Calculated values of maximum atomic spin moment and maximum gap near the Fermi level for point defects in crystals that contain magnesium

The following table reports calculated maximum atomic spin moment and maximum gap near the Fermi level for 12 point defects in crystals that contain magnesium, obtained with LDA in Quantum ESPRESSO 7.5.

```
crystal     crystal structure                                      defect  max. spin moment of an atom (μB)  max. gap near the Fermi level (eV)
Mg2TiGeO6                  R3  Mg vacancy (site 1 of 2), cell of 39 atoms                             0.178                                 3.3
Mg3P2                    Ia-3                  Ge-doped, cell of 40 atoms                             0.191                                 0.9
CaMg3O8                   R-3                Mg vacancy, cell of 23 atoms                             0.243                                 3.3
MgGeN2                 Pna2_1                Mg vacancy, cell of 31 atoms                             0.278                                 2.5
Mg7ZnO8                  Cmmm                   N-doped, cell of 32 atoms                             0.316                                 3.3
MgZn3O4                  Amm2                   N-doped, cell of 32 atoms                             0.336                                 1.1
Mg2SiGeN4                  Pc                   C-doped, cell of 32 atoms                             0.338                                 2.8
MgO                  P4_2/mnm                Mg vacancy, cell of 31 atoms                             0.360                                 3.3
Mg2AlGa3O8               Imm2  Ga vacancy (6-fold site), cell of 27 atoms                             0.372                                 3.1
MgZnO2                   R-3m                  Ag-doped, cell of 28 atoms                             0.408                                 1.7
MgSiO3                   C2/m                   N-doped, cell of 30 atoms                             0.477                                 3.7
Mg3Zn2O5                 C2/m                  Cu-doped, cell of 30 atoms                             0.592                                 1.8
```

Among the crystals considered, N-doped MgSiO3 has the largest maximum gap near the Fermi level (3.7 eV), whereas Ge-doped Mg3P2 has the smallest maximum gap near the Fermi level (0.9 eV). The maximum gap near the Fermi level and the maximum atomic spin moment vary largely independently of one another in the present data. Separating the 4 crystals that contain zinc from the rest gives mean values of the maximum gap near the Fermi level of 2.0 eV and 2.9 eV, respectively.